# Computed band gap, formation energy, density and lattice parameter a for a set of crystals of space group P2

For 8 crystals of space group P2, the band gap, formation energy, density and lattice parameter a were calculated with PBE+D3(BJ), using the unnamed code. The results are given in the table below.

```
crystal     band gap (eV)  formation energy (eV/atom)  density (g/cm³)  a (Å)
ZrHfBr8               2.8                       -1.63            4.668  6.528
HfTiCl8               2.4                       -1.81            3.208  6.061
ScTaCl8               2.1                       -1.73            3.175  6.131
ZrHfI8                1.8                       -1.25            5.366  7.007
ScNbCl8               1.5                       -1.68            2.644  6.113
ScVCl8                0.6                       -1.51            2.531  5.954
Zr2HfTaS8             0.0                       -1.53            5.322  5.743
PdPtTe2Se2            0.0                       -0.34            9.015  4.964
```

The lattice parameter a and the band gap mostly move in the same direction. A crystal with a larger lattice parameter a usually also has a larger band gap. Compare ZrHfI8 and HfTiCl8: the lattice parameter a is larger for ZrHfI8 (7.007 Å as opposed to 6.061 Å), yet the band gap of ZrHfI8 is smaller, at 1.8 eV against 2.4 eV. The largest lattice parameter a in the table belongs to ZrHfI8 (7.007 Å), and the smallest belongs to PdPtTe2Se2 (4.964 Å). The series ScVCl8 5.954 Å, ScNbCl8 6.113 Å, ScTaCl8 6.131 Å differs only in one element, taken further down the same group each time. Along it, the lattice parameter a increases steadily.